We calculate the band gap, mean nearest-neighbour distance, minimum optical phonon frequency and maximum zone-centre phonon frequency without LO shift of 6 crystals that contain cadmium with PBE, using SIESTA, and collect the values in the table below.

```
crystal            band gap (eV)  mean nearest-neighbour distance (Å)  min. optical phonon at Γ (cm⁻¹)  max. phonon at Γ, no LO shift (cm⁻¹)
Cd3SiO (Pm-3m)             0.000                                2.493                           -68.84                                340.98
Zr2Cd (I4/mmm)             0.000                                3.082                            97.96                                178.53
CdAg (Fd-3m)               0.000                                2.912                           107.89                                142.66
CdHgS2 (P-4m2)             0.342                                2.562                            33.04                                270.68
Al2CdSe4 (spinel)          1.355                                2.609                            69.73                                367.69
LiCd (Fd-3m)               0.000                                2.901                           114.90                                334.74
```

In most cases, a crystal with a larger mean nearest-neighbour distance also has a higher minimum optical phonon frequency. Compared with LiCd, Zr2Cd has a larger mean nearest-neighbour distance, 3.082 Å against 2.901 Å, but a minimum optical phonon frequency that is lower, 97.96 cm⁻¹ against 114.90 cm⁻¹. The mean nearest-neighbour distance is largest for Zr2Cd, at 3.082 Å, and smallest for Cd3SiO, at 2.493 Å. With PBE, band gaps typically come out smaller than in measurements. Whenever the table shows a negative phonon frequency, the value corresponds to an imaginary frequency and signals that this form of the structure is not stable.